Results for crystals of space group Cmmm: band gaps

We calculate band gaps for 10 crystals of space group Cmmm with GLLB-SC, using GPAW, and list them below. The geometries are those relaxed beforehand with PBE. The mean atomic mass is not a calculated result. It follows from the formula.

```
crystal    mean atomic mass (u)  band gap (eV)
Ba2I2O                   108.89            5.0
Ta2O5                     63.13            4.4
HfSnO4                    60.20            4.6
LiTa2AgO6                 57.27            4.0
HfGeO4                    52.52            3.6
MgHgF4                    50.15            4.6
HfSiO4                    45.10            4.5
ZrSiO4                    30.55            4.0
Si3SnO8                   27.58            5.7
YSc2Al3O9                 26.92            3.9
```

At the top in band gap stands Si3SnO8 with 5.7 eV, at the bottom HfGeO4 with 3.6 eV. Sorted by band gap, the crystals show no clear pattern in mean atomic mass.